The table lists density and mean nearest-neighbour distance for 11 crystals that contain nickel, calculated with PET-MAD-S 1.6 in UPET 0.3.1. The mean atomic mass is not a calculated result. It follows from the formula.

| crystal | density (g/cm³) | mean nearest-neighbour distance (Å) | mean atomic mass (u) |
|---|---|---|---|
| NiS (R3m) | 5.52 | 2.2461 | 45.38 |
| BaSrNiAsO6 (F-43m) | 6.49 | 2.0581 | 45.46 |
| Ni2SiGe (Pmn2_1) | 7.19 | 2.2962 | 54.53 |
| NiCu (R-3m) | 9.39 | 2.4706 | 61.12 |
| Zn2GaInNi4 (Pmmm) | 9.09 | 2.4973 | 68.76 |
| SrNi2Ge2 (I4/mmm) | 6.53 | 2.5372 | 70.05 |
| Zr2ZnNiGe2 (Immm) | 7.63 | 2.6138 | 75.30 |
| NiCu2Sn (Pmmn) | 9.44 | 2.5933 | 76.12 |
| GaNi2Cu2Ag3 (Pmmm) | 9.68 | 2.5908 | 79.73 |
| YNiSb (half-Heusler) | 7.06 | 2.7396 | 89.79 |
| Ta2Ni (I4/mcm) | 15.19 | 2.5527 | 140.20 |

In most cases a higher density comes with a higher mean atomic mass. Not every pair follows this. For NiCu the density is 9.39 g/cm³, for YNiSb it is 7.06 g/cm³, yet the mean atomic mass of NiCu, at 61.12 u, is lower than the 89.79 u of YNiSb. Although the atoms of YNiSb are heavier than those of NiCu, each takes up 21.11 Å³ against 10.80 Å³. Since density is mean atomic mass divided by volume per atom, that is the full reason YNiSb is less dense. Likewise, Ni2SiGe has a higher density than SrNi2Ge2 (7.19 g/cm³ against 6.53 g/cm³) while its mean atomic mass (54.53 u) is lower than that of SrNi2Ge2 (70.05 u). Density equals mean atomic mass over volume per atom. SrNi2Ge2 has heavier atoms than Ni2SiGe, but they take up 17.82 Å³ against 12.60 Å³, and that is why SrNi2Ge2 ends up less dense.